Calculated ionisation energy, minimum direct gap and electron affinity: films with (110) faces

This table gives calculated values of the ionisation energy, minimum direct gap and electron affinity for 13 films with (110) faces. All values come from r2SCAN calculations run in GPAW. Before these calculations, the structures had been relaxed with another method, PBEsol.

```json
[
  {"crystal": "InCuSe2(110)", "crystal structure": "I-42d", "film": "4.1 Å", "ionisation energy (eV)": 5.410, "minimum direct gap (eV)": 1.52, "electron affinity (eV)": 3.9},
  {"crystal": "GaN(110)", "crystal structure": "zinc blende", "film": "4.8 Å", "ionisation energy (eV)": 5.810, "minimum direct gap (eV)": 2.17, "electron affinity (eV)": 4.1},
  {"crystal": "LuNbO4(110)", "crystal structure": "I4_1/amd", "film": "10.1 Å", "ionisation energy (eV)": 7.742, "minimum direct gap (eV)": 4.22, "electron affinity (eV)": 3.5},
  {"crystal": "GaBi(110)", "crystal structure": "–", "film": "9 Å, Bi at the surface", "ionisation energy (eV)": 4.199, "minimum direct gap (eV)": 0.42, "electron affinity (eV)": 3.9},
  {"crystal": "RbBr(110)", "crystal structure": "rock salt", "film": "14.5 Å", "ionisation energy (eV)": 5.755, "minimum direct gap (eV)": 4.52, "electron affinity (eV)": 1.2},
  {"crystal": "TiC(110)", "crystal structure": "zinc blende", "film": "6.7 Å", "ionisation energy (eV)": 3.853, "minimum direct gap (eV)": 0.75, "electron affinity (eV)": 3.3},
  {"crystal": "PbTe(110)", "crystal structure": "rock salt", "film": "9.1 Å", "ionisation energy (eV)": 4.845, "minimum direct gap (eV)": 1.16, "electron affinity (eV)": 3.8},
  {"crystal": "CsCl(110)", "crystal structure": "CsCl type", "film": "11.5 Å", "ionisation energy (eV)": 5.710, "minimum direct gap (eV)": 5.26, "electron affinity (eV)": 0.5},
  {"crystal": "BP(110)", "crystal structure": "zinc blende", "film": "14.4 Å", "ionisation energy (eV)": 5.689, "minimum direct gap (eV)": 1.64, "electron affinity (eV)": 5.1},
  {"crystal": "Cs2PdF6(110)", "crystal structure": "Fm-3m", "film": "9.5 Å", "ionisation energy (eV)": 7.591, "minimum direct gap (eV)": 2.57, "electron affinity (eV)": 5.0},
  {"crystal": "CsI(110)", "crystal structure": "CsCl type", "film": "9.6 Å", "ionisation energy (eV)": 5.123, "minimum direct gap (eV)": 4.09, "electron affinity (eV)": 1.0},
  {"crystal": "BiVO4(110)", "crystal structure": "I4_1/amd", "film": "10.3 Å", "ionisation energy (eV)": 7.904, "minimum direct gap (eV)": 2.83, "electron affinity (eV)": 5.1},
  {"crystal": "GeSn(110)", "crystal structure": "zinc blende", "film": "6.5 Å, H-capped", "ionisation energy (eV)": 4.756, "minimum direct gap (eV)": 1.53, "electron affinity (eV)": 3.5}
]
```

The largest minimum direct gap in the table belongs to CsCl(110) and the smallest minimum direct gap to GaBi(110). Crystals with a larger minimum direct gap tend to have a higher ionisation energy as well. One exception is CsCl(110), whose minimum direct gap of 5.26 eV is larger than the 2.83 eV of BiVO4(110), whilst its ionisation energy, 5.710 eV, is lower than 7.904 eV.